### Table of ionisation energy, electron affinity and band gap for films that contain fluorine

The following data cover 9 films that contain fluorine. For each, the table gives the ionisation energy, electron affinity and band gap, calculated with PBEsol in VASP 6.6.1. Before these calculations, the structures had been relaxed with another method, PBE.

| crystal | crystal structure | film | ionisation energy (eV) | electron affinity (eV) | band gap (eV) |
|---|---|---|---|---|---|
| Pb2ClOF(110) | Cmme | 10.6 Å | 5.69 | 3.0 | 2.64 |
| Na3HF2(100) | C2/m | 10.0 Å | 4.47 | 0.9 | 3.58 |
| CaHF(110) | half-Heusler | 5.8 Å | 4.62 | 0.9 | 3.75 |
| RbNaTiF6(110) | F-43m | 12.0 Å | 8.32 | 4.0 | 4.28 |
| BiF3(001) | Pnma | 7.6 Å | 7.73 | 3.4 | 4.36 |
| Li2HfF6(11-20) | P-31m | 10.1 Å | 7.60 | 2.9 | 4.72 |
| MgF2(001) | Pa-3 | 7.5 Å | 8.16 | 2.8 | 5.31 |
| CaMgF4(010) | Cmmm | 14.3 Å | 8.29 | 2.6 | 5.69 |
| LuF3(11-20) | P-3m1 | 3.9 Å | 9.73 | 2.4 | 7.37 |

Of the crystals listed, LuF3(11-20) has the highest ionisation energy, at 9.73 eV, and Na3HF2(100) has the lowest ionisation energy, at 4.47 eV. Broadly, the band gap follows the ionisation energy: a higher ionisation energy mostly goes with a larger band gap. Compare RbNaTiF6(110) with Li2HfF6(11-20): the ionisation energy of RbNaTiF6(110) is higher (8.32 eV against 7.60 eV), while its band gap is smaller (4.28 eV against 4.72 eV). This runs against the tendency.